Worked example: electron affinity, band gap and ionisation energy of films that contain strontium

Using GPAW 26.7.0 at the HSE06@PBE level, we computed the electron affinity, band gap and ionisation energy of 14 films that contain strontium. The table collects these results. We did not relax the structures again, since they had already been relaxed with PBE.

```
crystal           crystal structure                     film  electron affinity (eV)  band gap (eV)  ionisation energy (eV)
SrCa2F6(110)                   Immm                    6.5 Å                     1.2          8.407                    9.62
SrPbF4(11-20)                  R-3m                    6.3 Å                     1.3          5.827                    7.11
SrBr2(100)                     Pnma                   17.3 Å                     2.1          5.528                    7.61
SrCaBr4(11-20)                 R-3m                    7.8 Å                     1.9          4.555                    6.46
BaSr2MgO4(11-20)                  –   8 Å, Mg at the surface                     1.9          3.037                    4.97
SrH2(311)                  fluorite                   10.6 Å                     1.7          2.818                    4.55
BaSrO2(11-20)                  R-3m                    9.6 Å                     1.2          2.795                    3.98
SrSnO3(001)                    Pnma                    8.7 Å                     4.6          2.599                    7.18
SrTe2(001)                     Pa-3                   11.9 Å                     3.2          2.246                    5.41
SrPbTe2(11-20)                 R-3m                    9.4 Å                     2.8          2.140                    4.97
SrZnPF(100)                       –   8 Å, Zn at the surface                     2.4          2.003                    4.38
Sr2PdO3(100)                   Immm                    3.6 Å                     1.2          1.810                    2.96
SrCd2P2(0001)                     –  15 Å, Cd at the surface                     3.2          1.382                    4.62
Sr4Sb2O(100)                 I4/mmm                   10.0 Å                     2.3          0.867                    3.15
```

The band gap ranges from 0.867 eV for Sr4Sb2O(100) to 8.407 eV for SrCa2F6(110). In most cases, the crystal with the larger band gap also has the higher ionisation energy.

The tendency does not hold for BaSr2MgO4(11-20) and SrSnO3(001). The band gap of BaSr2MgO4(11-20) is larger, 3.037 eV against 2.599 eV, but its ionisation energy, 4.97 eV, is lower than that of SrSnO3(001), 7.18 eV. Among the crystals that contain fluorine, 3 in number, the band gap averages 5.412 eV. The other crystals average 2.707 eV.